**Computed densities of states near the Fermi level of selected crystals of three elements**

Below are the densities of states near the Fermi level of 19 crystals of three elements. They were calculated, not measured. The method was PBEsol, and the program was ABINIT 10.8.3. The mean atomic mass depends only on the formula. It is not an output of the calculations.

| crystal | structure | mean atomic mass (u) | DOS within 0.2 eV of the Fermi level (states/eV per atom) |
|---|---|---|---|
| BiSbTe4 | C2/m | 140.2 | 0.554 |
| In3AuSn | Cm | 132.0 | 0.408 |
| HfTiAg | I4mm | 111.4 | 0.499 |
| PtIrSi2 | P2_1/m | 110.9 | 0.132 |
| AgPbB | P6_3/mmc | 108.6 | 0.222 |
| Sc2Pd2Pb | P4/mbm | 102.0 | 0.572 |
| MgCuBi | half-Heusler | 98.9 | 0.188 |
| CoPtSi | half-Heusler | 94.0 | 0.526 |
| TaVSe5 | I4mm | 89.5 | 0.669 |
| ZrTaSi2 | Pmmm | 82.1 | 0.537 |
| In2PN | P3m1 | 68.7 | 0.128 |
| Y3AlO | Pm-3m | 61.9 | 0.554 |
| Mo2AlC | P6_3/mmc | 57.7 | 0.486 |
| ZrTiSi2 | Pmn2_1 | 48.8 | 0.290 |
| YFeS3 | cubic perovskite | 48.2 | 0.801 |
| Sc3ZnO | Pm-3m | 43.2 | 0.413 |
| VInO3 | R3c | 42.8 | 0.606 |
| ZrTiSi4 | Amm2 | 41.9 | 0.230 |
| MgMn2B2 | Cmmm | 31.2 | 0.642 |

In this table, the mean atomic mass does not follow the density of states near the Fermi level in any clear way. Compare In3AuSn with Sc3ZnO. Their densities of states near the Fermi level nearly match, 0.408 states/eV per atom against 0.413 states/eV per atom. Their mean atomic masses, 132.0 u and 43.2 u, are clearly apart.